## Calculated work function and density of states near the Fermi level, films that contain platinum

The following table holds work function and density of states near the Fermi level of 10 films that contain platinum, as computed with AM05 in Quantum ESPRESSO 7.5. The structures come from an earlier relaxation with PBEsol, a different method from the one used here.

```
crystal          crystal structure                    film  work function (eV)  DOS within 0.2 eV of the Fermi level (states/eV per atom)
Ni6CuPt(111)                     –  8 Å, Pt at the surface               5.318                                                        1.6
VNiPt(001)                    C2/c                   8.5 Å               5.037                                                        1.1
Co3Pd2Pt(11-20)                  –  8 Å, Pt at the surface               4.966                                                        1.3
PdPtSi2(100)                Pmn2_1                   3.5 Å               4.828                                                        0.6
CrPtSb2(10-10)                   –  7 Å, Sb at the surface               4.631                                                        0.5
PtGe2(010)                    Pnnm                  15.5 Å               4.551                                                        0.4
PtGe4(101)                  P4/nbm                   7.6 Å               4.305                                                        0.3
CrPtBiSb(10-10)                  –  7 Å, Bi at the surface               4.239                                                        0.5
MgInPtSi(10-10)                  –  7 Å, In at the surface               4.211                                                        0.4
PtSn2(111)                fluorite                   7.4 Å               4.172                                                        0.5
```

For the work function, Ni6CuPt(111) leads the table with 5.318 eV, and PtSn2(111) comes last with 4.172 eV. We see a general tendency for a larger work function to go with a higher density of states near the Fermi level. PtGe4(101) and PtSn2(111) do not fit the tendency. With the larger work function (4.305 eV against 4.172 eV), PtGe4(101) still has the lower density of states near the Fermi level (0.3 states/eV per atom against 0.5 states/eV per atom). One more counterexample comes from PtGe2(010) and CrPtBiSb(10-10). For work function, we get 4.551 eV for PtGe2(010) and 4.239 eV for CrPtBiSb(10-10). For density of states near the Fermi level, we get 0.4 states/eV per atom for PtGe2(010) and 0.5 states/eV per atom for CrPtBiSb(10-10). So PtGe2(010) has the larger work function but the lower density of states near the Fermi level.